Mean nearest-neighbour distance and formation energy for a set of crystals that contain phosphorus

Below are the mean nearest-neighbour distance and formation energy of 14 crystals that contain phosphorus, all calculated in UPET at the PET-OMat-S+D3(BJ) level.

| crystal | structure | mean nearest-neighbour distance (Å) | formation energy (eV/atom) |
|---|---|---|---|
| AsPS3 | P2_1/c | 2.1654 | -0.228 |
| Al2In2AsP3 | Pm | 2.4356 | -0.325 |
| AlIn3As2P2 | Amm2 | 2.4953 | -0.235 |
| As4P3I3 | Cm | 2.5573 | -0.059 |
| Al3Ga3Sb3As2P | P31m | 2.4714 | -0.203 |
| In2SbP | P3m1 | 2.6340 | -0.048 |
| BP | wurtzite | 1.9472 | -0.447 |
| Ga3InP4 | P-43m | 2.3921 | -0.330 |
| GePbP2 | P3m1 | 2.4158 | 0.149 |
| Ga5As4P | Cm | 2.4207 | -0.310 |
| In8As7P | R3 | 2.6183 | -0.093 |
| GaAlP2 | R3m | 2.3579 | -0.491 |
| AlB5P3N3 | C2 | 1.6071 | -0.343 |
| GaInAsP | R3m | 2.4301 | -0.245 |

The formation energy mostly rises with the mean nearest-neighbour distance: a larger mean nearest-neighbour distance tends to come with a higher formation energy. AlIn3As2P2 goes against this: its mean nearest-neighbour distance is larger than that of GePbP2 (2.4953 Å against 2.4158 Å), yet its formation energy is lower (-0.235 eV/atom against 0.149 eV/atom). With mean nearest-neighbour distance 2.4158 Å for GePbP2 and 2.4207 Å for Ga5As4P, the two are close, yet their formation energies differ clearly: 0.149 eV/atom against -0.310 eV/atom.